**Calculated shear modulus and elastic constant C13: crystals of space group P4mm**

The table lists shear modulus and elastic constant C13 for 11 crystals of space group P4mm. All values were calculated with PET-OMat-S in UPET. Calculations of this kind do not show whether all of these crystals can be made. Some of them exist only on paper.

```
crystal      shear modulus (GPa)  C13 (GPa)
Nb2CrWN2                   139.9     163.35
NbReW2                     128.7     179.66
Ni3Pt2Ru3                  122.4     183.30
Ti2TaWN2                    91.5     147.61
MnFeNi9Pt                   89.0     148.73
FeCoNi2                     72.9     138.54
Ti2Al3AgRu4                 72.1     125.48
Fe2Co3Pd3                   71.3     109.35
TiVMnNi                     56.7     147.11
AlCoCuPt                    56.6     156.25
CaIn2Si2                    18.8      27.19
```

Where the shear modulus is higher, the elastic constant C13 is usually higher too. Compare FeCoNi2 with AlCoCuPt. The shear modulus of FeCoNi2 is higher: 72.9 GPa against 56.6 GPa. The elastic constant C13 of FeCoNi2 is lower: 138.54 GPa against 156.25 GPa. Nb2CrWN2 and Ni3Pt2Ru3 form another exception. Nb2CrWN2 has the higher shear modulus of the two, at 139.9 GPa against 122.4 GPa. Its elastic constant C13, however, is lower than that of Ni3Pt2Ru3, at 163.35 GPa against 183.30 GPa. The shear modulus is highest for Nb2CrWN2 (139.9 GPa). It is lowest for CaIn2Si2 (18.8 GPa). The mean shear modulus is 120.0 GPa for crystals that contain tungsten. There are 3 of them. The remaining crystals average 70.0 GPa.